This table collects calculated values for 9 point defects in crystals that contain sulfur. The properties shown are density of states near the Fermi level and substitution energy, and every value comes from PBE+D3(BJ) calculations in VASP 6.6.1.

\begin{tabular}{lrrrr}
\hline
crystal & crystal structure & defect & DOS within 0.4 eV of the Fermi level (states/eV per atom) & substitution energy (eV) \\
\hline
Hf2Te2SeS & Cm & Br-doped, cell of 24 atoms & 0.2 & 0.452 \\
VMoSeS3 & P3m1 & Nb-doped, cell of 24 atoms & 0.3 & -0.261 \\
Ti2Se3S & P3m1 & Te-doped, cell of 24 atoms & 0.3 & 0.667 \\
Zr3Te5S & P3m1 & Bi-doped, cell of 36 atoms & 0.4 & 1.323 \\
HfTaSeS3 & P3m1 & Nb-doped, cell of 24 atoms & 0.4 & 1.795 \\
ZrSnTe2S2 & P3m1 & Ta-doped, cell of 24 atoms & 0.4 & 2.085 \\
VMoS4 & P-6m2 & Cl-doped, cell of 24 atoms & 0.4 & 0.622 \\
Pd2Te2SeS & P3m1 & N-doped, cell of 36 atoms & 0.5 & 3.628 \\
TaMoSe2S2 & P-6m2 & Fe-doped, −3\% biaxial strain in the (0001) plane, cell of 24 atoms & 0.6 & 2.786 \\
\hline
\end{tabular}

There is a tendency in the table: where the substitution energy is higher, the density of states near the Fermi level is usually higher as well. It is a tendency, not a strict law, so some crystals may not follow it. One exception is given by Br-doped Hf2Te2SeS and Nb-doped VMoSeS3, with values of substitution energy of 0.452 eV and -0.261 eV and values of density of states near the Fermi level of 0.2 states/eV per atom and 0.3 states/eV per atom. Here the crystal with the higher substitution energy, Br-doped Hf2Te2SeS, has the lower density of states near the Fermi level. Of all the crystals in the table, N-doped Pd2Te2SeS has the highest substitution energy, at 3.628 eV, and Nb-doped VMoSeS3 has the lowest substitution energy, at -0.261 eV. All defects in this section are neutral. Their energies refer to atoms being exchanged with the pure elements.